The table below lists the minimum direct gap, electron affinity and ionisation energy of 11 single layers, calculated with RPBE in GPAW. These calculations start from structures relaxed with PBE.

| crystal | minimum direct gap (eV) | electron affinity (eV) | ionisation energy (eV) |
|---|---|---|---|
| ZrSnSe2S2 | 0.42 | 5.598 | 5.94 |
| Zr2TeSeS2 | 0.31 | 5.272 | 5.54 |
| ZrSeS | 1.39 | 5.067 | 5.92 |
| As2Se3 | 0.91 | 4.389 | 5.10 |
| Bi2Se3 | 1.29 | 4.374 | 5.56 |
| Sb2Se3 | 0.93 | 4.314 | 5.12 |
| GaP | 2.19 | 3.937 | 5.19 |
| As2SeS2 | 2.24 | 3.617 | 5.64 |
| InI | 2.32 | 2.371 | 4.69 |
| InBr | 2.57 | 2.311 | 4.86 |
| InCl | 2.95 | 2.134 | 5.06 |

The minimum direct gap ranges from 0.31 eV for Zr2TeSeS2 to 2.95 eV for InCl. Crystals with a larger minimum direct gap tend to have a smaller electron affinity. The trend does not hold for every pair. ZrSeS has the larger minimum direct gap (1.39 eV against 0.93 eV), yet its electron affinity is larger than that of Sb2Se3 (5.067 eV against 4.314 eV). The 7 crystals that contain selenium have a mean minimum direct gap of 1.07 eV. The others have a mean of 2.51 eV.